# Table of net spin moment per atom and degree of spin polarisation near the Fermi level for crystals of space group P2/m

We calculate the net spin moment per atom and degree of spin polarisation near the Fermi level of 10 crystals of space group P2/m with WC, using SIESTA, and collect the results in the table below. All calculations use geometries relaxed beforehand with PBEsol. The formula alone fixes the mean atomic mass, so this column does not come from the calculations.

| crystal | net moment per atom (μB) | mean atomic mass (u) | degree of spin polarisation (%) |
|---|---|---|---|
| MnFeB8 | 0.046 | 19.73 | 8.60 |
| MnCrB8 | 0.055 | 19.34 | 33.22 |
| MnWB8 | 0.058 | 32.53 | 16.28 |
| MnMoB8 | 0.061 | 23.74 | 17.95 |
| TiCr2MoN4 | 0.512 | 37.98 | 24.98 |
| HfTiCr2N4 | 0.513 | 48.30 | 69.81 |
| ZrTiCr2N4 | 0.513 | 37.39 | 67.74 |
| CoCu | 0.776 | 61.24 | 60.43 |
| Co2AgPd | 0.948 | 83.04 | 74.33 |
| Fe5CoNi4 | 1.676 | 57.29 | 42.74 |

Sort the table by net spin moment per atom, and the mean atomic mass mostly increases along with it. The tendency breaks for MnCrB8 and MnFeB8. With 0.055 μB against 0.046 μB, the net spin moment per atom of MnCrB8 is larger, yet its mean atomic mass (19.34 u) is lower than that of MnFeB8 (19.73 u).